Films that contain vanadium: mean nearest-neighbour distance and surface energy

Each of the 16 films that contain vanadium in the table was calculated with PET-MAD-S 1.6 using UPET 0.3.1, and the columns give their mean nearest-neighbour distance and surface energy.

```json
[
  {"crystal": "VMn(110)", "crystal structure": "CsCl type", "film": "11.9 Å", "mean nearest-neighbour distance (Å)": 2.4189, "surface energy (J/m²)": 3.52},
  {"crystal": "VIr3(100)", "crystal structure": "I4/mmm", "film": "7.6 Å", "mean nearest-neighbour distance (Å)": 2.5657, "surface energy (J/m²)": 3.27},
  {"crystal": "VN(11-20)", "crystal structure": "P6_3/mmc", "film": "6.9 Å", "mean nearest-neighbour distance (Å)": 1.9493, "surface energy (J/m²)": 3.11},
  {"crystal": "NbVP2(010)", "crystal structure": "Imm2", "film": "8.2 Å", "mean nearest-neighbour distance (Å)": 2.4036, "surface energy (J/m²)": 2.82},
  {"crystal": "ZrVSi(100)", "crystal structure": "P4/nmm", "film": "9.2 Å", "mean nearest-neighbour distance (Å)": 2.5812, "surface energy (J/m²)": 2.58},
  {"crystal": "Ta2VSi6(001)", "crystal structure": "C222", "film": "6.5 Å", "mean nearest-neighbour distance (Å)": 2.5198, "surface energy (J/m²)": 2.38},
  {"crystal": "Nb3VC2N2(11-20)", "crystal structure": "P-6m2", "film": "3.6 Å", "mean nearest-neighbour distance (Å)": 1.9947, "surface energy (J/m²)": 1.89},
  {"crystal": "Ta2VC3(110)", "crystal structure": "I4/mmm", "film": "4.4 Å", "mean nearest-neighbour distance (Å)": 2.1182, "surface energy (J/m²)": 1.82},
  {"crystal": "V5S4(101)", "crystal structure": "I4/m", "film": "8.8 Å", "mean nearest-neighbour distance (Å)": 2.3173, "surface energy (J/m²)": 1.60},
  {"crystal": "Ta5VC6(100)", "crystal structure": "C2/m", "film": "19.8 Å", "mean nearest-neighbour distance (Å)": 2.1440, "surface energy (J/m²)": 1.28},
  {"crystal": "VO2(001)", "crystal structure": "rutile", "film": "5.4 Å", "mean nearest-neighbour distance (Å)": 1.7881, "surface energy (J/m²)": 1.22},
  {"crystal": "V2O5(010)", "crystal structure": "Pmmn", "film": "17.4 Å", "mean nearest-neighbour distance (Å)": 1.6866, "surface energy (J/m²)": 0.74},
  {"crystal": "TaVO5(100)", "crystal structure": "Pmn2_1", "film": "7.5 Å", "mean nearest-neighbour distance (Å)": 1.7466, "surface energy (J/m²)": 0.45},
  {"crystal": "NbVO5(010)", "crystal structure": "Cm", "film": "7.4 Å", "mean nearest-neighbour distance (Å)": 1.7275, "surface energy (J/m²)": 0.45},
  {"crystal": "BiVO4(001)", "crystal structure": "I4_1/a", "film": "5.9 Å", "mean nearest-neighbour distance (Å)": 1.8100, "surface energy (J/m²)": 0.39},
  {"crystal": "VTlO3(010)", "crystal structure": "Pbcm", "film": "21.9 Å", "mean nearest-neighbour distance (Å)": 1.8912, "surface energy (J/m²)": 0.27}
]
```

Of the crystals listed, VMn(110) has the highest surface energy, 3.52 J/m², and VTlO3(010) the lowest, 0.27 J/m². Crystals with a larger mean nearest-neighbour distance tend to have a higher surface energy as well, although the trend is not without exceptions. V5S4(101) and VN(11-20) show that the rule can fail. The mean nearest-neighbour distance is larger for V5S4(101) (2.3173 Å) than for VN(11-20) (1.9493 Å), whereas the surface energy is lower for V5S4(101) (1.60 J/m²) than for VN(11-20) (3.11 J/m²). Among the entries, 6 crystals contain oxygen. Their surface energy averages 0.59 J/m², while the others average 2.43 J/m².